Using PET-OMAD-S in UPET, we calculated the elastic constant C12, c-axis lattice thermal conductivity at 300 K and formation energy of 18 crystals of space group R-3m, and the results are listed below. Mean atomic mass needs no calculation of the crystal. It is fixed by the formula.

| crystal | mean atomic mass (u) | C12 (GPa) | c-axis lattice thermal conductivity at 300 K (W/(m K)) | formation energy (eV/atom) |
|---|---|---|---|---|
| GaAlN2 | 31.18 | 134.2 | 16.16 | −0.7670 |
| MgGeN2 | 31.24 | 115.7 | 15.79 | −0.5201 |
| InAlN2 | 42.45 | 148.4 | 10.98 | −0.4878 |
| ScInN2 | 46.95 | 110.0 | 8.82 | −0.9384 |
| ScAl2GaN4 | 28.08 | 126.7 | 6.70 | −1.2111 |
| Sc2AlIn2N5 | 41.66 | 128.3 | 6.25 | −0.9730 |
| Sc2GaIn2N5 | 45.93 | 137.4 | 4.79 | −0.7731 |
| RbYS2 | 59.62 | 23.8 | 3.00 | −1.9200 |
| RbLuSe2 | 104.59 | 18.9 | 2.30 | −1.5581 |
| CsYSe2 | 94.94 | 18.7 | 1.98 | −1.7642 |
| CsScSe2 | 83.95 | 21.9 | 1.91 | −1.6098 |
| CsLaSe2 | 107.44 | 21.3 | 1.58 | −1.6915 |
| RbLuTe2 | 128.91 | 16.2 | 1.52 | −1.1584 |
| InTlS2 | 95.83 | 37.7 | 1.10 | −0.5515 |
| CsBiTe2 | 149.27 | 9.7 | 1.09 | −0.6065 |
| NaInSe2 | 73.94 | 30.3 | 1.00 | −0.7999 |
| K4HgP2 | 59.85 | 11.0 | 0.99 | −0.3764 |
| Ba2PCl | 85.27 | 19.4 | 0.81 | −1.6746 |

At the top end of the c-axis lattice thermal conductivity at 300 K range sits GaAlN2 with 16.16 W/(m K), and at the bottom end sits Ba2PCl with 0.81 W/(m K). On the whole, elastic constant C12 and c-axis lattice thermal conductivity at 300 K go together here: where the elastic constant C12 is higher, the c-axis lattice thermal conductivity at 300 K is usually higher too. Counterexample: NaInSe2, elastic constant C12 30.3 GPa, c-axis lattice thermal conductivity at 300 K 1.00 W/(m K), against CsYSe2, elastic constant C12 18.7 GPa, c-axis lattice thermal conductivity at 300 K 1.98 W/(m K). The elastic constant C12 is higher for NaInSe2, the c-axis lattice thermal conductivity at 300 K lower. Splitting the table, the 7 entries that contain nitrogen come out at a mean c-axis lattice thermal conductivity at 300 K of 9.93 W/(m K), compared with 1.57 W/(m K) for the remainder.